**Films that contain calcium: minimum direct gap, ionisation energy and surface energy from calculation**

The table below lists the minimum direct gap, ionisation energy and surface energy of 9 films that contain calcium, all calculated with r2SCAN in the unnamed plane-wave code.

| crystal | crystal structure | film | minimum direct gap (eV) | ionisation energy (eV) | surface energy (J/m²) |
|---|---|---|---|---|---|
| SrCaTi2O6(100) | I-42m | 5.5 Å | 3.65 | 5.8 | 1.0 |
| SrCaSb(100) | I4/mmm | 4.8 Å | 0.58 | 2.6 | 0.6 |
| SrCa4O5(010) | C2/m | 5.1 Å | 1.84 | 3.3 | 1.7 |
| CaC2(001) | I4/mmm | 6.3 Å | 2.73 | 6.1 | 0.7 |
| SrCaTe2(110) | P4/mmm | 9.7 Å | 2.27 | 4.7 | 0.3 |
| CaF2(111) | fluorite | 18.8 Å | 7.85 | 8.5 | 0.5 |
| CaSnO3(10-11) | R-3 | 4.5 Å | 3.12 | 4.8 | 1.1 |
| CaSO4(100) | Cmcm | 3.5 Å | 5.88 | 7.5 | 0.4 |
| CaPbH4(100) | Pmn2_1 | 7.2 Å | 2.01 | 4.7 | 0.3 |

The 4 crystals that contain oxygen have a mean surface energy of 1.1 J/m², compared with 0.5 J/m² for the rest. Here the surface energy and the ionisation energy appear to be largely unrelated.